Table of ionisation energy and minimum direct gap for films that contain cadmium

For this table I ran SIESTA with PBE on 21 films that contain cadmium and took their ionisation energy and minimum direct gap from the output.

\begin{tabular}{lrrrr}
\hline
crystal & crystal structure & film & ionisation energy (eV) & minimum direct gap (eV) \\
\hline
CdF2(111) & fluorite & 9.5 Å & 8.0 & 3.4 \\
V2Cd2O7(110) & C2/m & 16.6 Å & 7.0 & 2.6 \\
CdS(11-20) & wurtzite & 4.2 Å & 6.1 & 2.6 \\
Cd4Se3S(010) & Cm & 4.3 Å & 6.0 & 2.4 \\
Cd4HgTe5(100) & Imm2 & 4.7 Å & 5.3 & 2.0 \\
Cd5SeS4(11-20) & R3m & 6.3 Å & 5.8 & 1.9 \\
ZnCd2Se2S(010) & Cm & 6.3 Å & 5.8 & 1.9 \\
MgZnCd2Te4(010) & Cm & 9.2 Å & 5.4 & 1.9 \\
Cd7Se2S5(110) & – & 15 Å, Se at the surface & 5.8 & 1.4 \\
Cd6TeSe2S3(10-10) & P31m & 13.0 Å & 5.6 & 1.4 \\
SrMgCdP2(0001) & – & 15 Å, Mg at the surface & 3.5 & 1.2 \\
CdHg2Te2S(11-20) & P3m1 & 9.1 Å & 5.3 & 1.1 \\
MgZnCdO3(11-20) & P3m1 & 7.8 Å & 5.5 & 1.1 \\
BaCd2As2(10-11) & P-3m1 & 3.5 Å & 3.6 & 1.0 \\
Cd7Te2S5(110) & – & 15 Å, Te at the surface & 5.0 & 0.9 \\
SrCd2P2(0001) & – & 15 Å, Cd at the surface & 4.0 & 0.8 \\
CdPb3S4(11-20) & R-3m & 6.2 Å & 4.7 & 0.6 \\
SrZnCdP2(0001) & – & 15 Å, Zn at the surface & 4.6 & 0.6 \\
Li2CdSiGe2(11-20) & R3m & 4.3 Å & 3.7 & 0.5 \\
ZnCdO2(010) & Pmc2\_1 & 18.2 Å & 5.3 & 0.5 \\
SrCdPbP2(0001) & – & 15 Å, Pb at the surface & 3.2 & 0.4 \\
\hline
\end{tabular}

CdF2(111) comes out on top in minimum direct gap at 3.4 eV, while SrCdPbP2(0001) sits at the bottom with 0.4 eV. Where the minimum direct gap is larger, the ionisation energy is mostly higher as well.

SrMgCdP2(0001) and ZnCdO2(010) don't fit the trend. Although SrMgCdP2(0001) has the larger minimum direct gap (1.2 eV versus 0.5 eV), its ionisation energy is lower: 3.5 eV against 5.3 eV. The same happens with Cd4HgTe5(100) and Cd7Se2S5(110). The minimum direct gap is 2.0 eV for Cd4HgTe5(100) and 1.4 eV for Cd7Se2S5(110), so the minimum direct gap of Cd4HgTe5(100) is larger, and still the ionisation energy of Cd4HgTe5(100) (5.3 eV) is lower than that of Cd7Se2S5(110) (5.8 eV). The 4 crystals that contain phosphorus have a mean minimum direct gap of 0.8 eV. For the others it is 1.6 eV.